The table lists density and lattice parameter a for 6 crystals of space group Im-3m that contain tungsten, calculated with PET-OMAD-S in UPET. Mean atomic masses come from the formulas, not from the calculations.

| crystal | mean atomic mass (u) | density (g/cm³) | a (Å) |
|---|---|---|---|
| Li3W4O12 | 49.90 | 6.906 | 7.697 |
| Na3W4O12 | 52.44 | 7.181 | 7.724 |
| K3W4O12 | 54.98 | 7.354 | 7.785 |
| ReW3O12 | 58.11 | 7.073 | 7.586 |
| Ta7W | 181.31 | 17.354 | 6.523 |
| TaW7 | 183.48 | 19.157 | 6.337 |

Crystals with a larger lattice parameter a mostly have a lower mean atomic mass. K3W4O12 does not fit this trend. Its lattice parameter a is larger than that of Li3W4O12 (7.785 Å against 7.697 Å), yet its mean atomic mass is higher (54.98 u against 49.90 u).